**Data on crystals of space group R-3: density, lattice parameter a and formation energy**

For 12 crystals of space group R-3, the density, lattice parameter a and formation energy were calculated with PBE+D3(BJ) using the unnamed plane-wave code, and the results are given below. The mean atomic mass is taken from the formula rather than from the calculations.

```
crystal   mean atomic mass (u)  density (g/cm³)  a (Å)  formation energy (eV/atom)
CaS3N                       30              2.6   5.98                     -0.5150
TiPS3                       35              3.2   5.87                     -0.8300
TiCl3                       39              2.8   5.96                     -1.7162
ZnSnO3                      46              6.6   5.34                     -1.5636
CdSnO3                      56              7.0   5.52                     -1.4900
CaSe3N                      58              4.4   6.28                     -0.2909
RuBiO3                      72              8.1   5.26                     -0.8787
TiBr3                       72              4.5   6.30                     -1.4350
CaTe3N                      87              5.2   6.73                     -0.1255
CaPTe3                      91              4.8   7.25                     -0.5543
PtSn2Se6                   101              7.0   6.60                     -0.3989
Pt2SnSe6                   109              8.4   6.59                     -0.3928
```

Across the table, the formation energy tends to be higher in crystals whose lattice parameter a is larger. Compare TiCl3 and RuBiO3: the lattice parameter a is 5.96 Å for TiCl3 and 5.26 Å for RuBiO3, while the formation energy is -1.7162 eV/atom and -0.8787 eV/atom. So the crystal with the larger lattice parameter a here has the lower formation energy. CaPTe3 compared with CaSe3N gives a second exception. Its lattice parameter a is larger (7.25 Å against 6.28 Å), and its formation energy is nevertheless lower (-0.5543 eV/atom against -0.2909 eV/atom).